The table lists effective hole mass and minimum direct gap for 15 crystals that contain aluminium, all calculated with PBE in CP2K 2026.2.

```
crystal	structure	hole mass (mₑ)	minimum direct gap (eV)
Al3In2BN6	P3m1	0.54	0.3
Al2InSbAs2	I-4m2	0.11	0.5
Al2Ga3As4P	R3m	0.13	0.8
Al2InAs3	P3m1	0.13	0.6
Al4InSb5	R3m	0.14	0.6
Al4As3P	Amm2	0.25	1.6
RbAlO2	Pna2_1	1.93	3.7
Lu2ScAlO6	P-6m2	1.62	2.8
Al5Bi2Sb3	R3m	0.08	0.5
AlGa2InS6	R3	0.64	0.9
Lu2YAl3O9	Cmmm	0.75	3.6
Al2GaP3	Cc	0.30	2.1
Al2BN3	P6_3mc	0.76	4.6
ZnAlInS4	R3m	0.97	1.3
Al3InAs4	P-43m	0.19	1.1
```

A tendency is clear: where the minimum direct gap is larger, the effective hole mass is mostly larger too. Al2Ga3As4P runs against this: its minimum direct gap is larger than that of Al3In2BN6 (0.8 eV against 0.3 eV), yet its effective hole mass, 0.13 mₑ, is smaller than the 0.54 mₑ of Al3In2BN6. The 3 crystals that contain oxygen have a mean effective hole mass of 1.43 mₑ, the others one of 0.35 mₑ. At the top of the range, RbAlO2 reaches an effective hole mass of 1.93 mₑ. At the bottom stands Al5Bi2Sb3 with 0.08 mₑ.